The table holds 9 crystals of space group R3m that contain selenium. It lists their band gap, density and mean nearest-neighbour distance. VASP was used to compute these with SCAN+rVV10. The mean atomic mass is a property of the formula. The calculations do not produce it.

```
crystal	band gap (eV)	density (g/cm³)	mean nearest-neighbour distance (Å)	mean atomic mass (u)
ScInSeS	0.629	4.6	2.7292	68
MgCd3Se2S2	1.267	4.7	2.5495	73
GaSe	1.202	5.1	2.4437	74
MgGaInSe4	0.219	4.9	2.5209	75
YInSeS	1.283	4.8	2.8459	79
MgHg3Se2S2	0.000	6.7	2.5602	106
InBiSe3	0.903	6.9	2.7875	112
CdSnPb2Se4	0.469	7.5	2.9539	120
Bi2Se3	0.311	7.4	2.8995	131
```

The highest density belongs to CdSnPb2Se4, with 7.5 g/cm³. The lowest belongs to ScInSeS, with 4.6 g/cm³. The density mostly grows with the mean atomic mass. A few crystals may break this pattern. An exception: YInSeS has a mean atomic mass of 79 u, above the 74 u of GaSe. Its density, 4.8 g/cm³, is lower than the 5.1 g/cm³ of GaSe. The atoms of YInSeS are heavier than those of GaSe. Yet YInSeS is the less dense of the two. Its atoms take up more room, with 27.404 Å³ per atom against 24.391 Å³. Density is the mean atomic mass over the volume per atom. So the larger volume explains the result. 4 crystals contain sulfur. Their mean density is 5.2 g/cm³. The mean for the others is 6.4 g/cm³.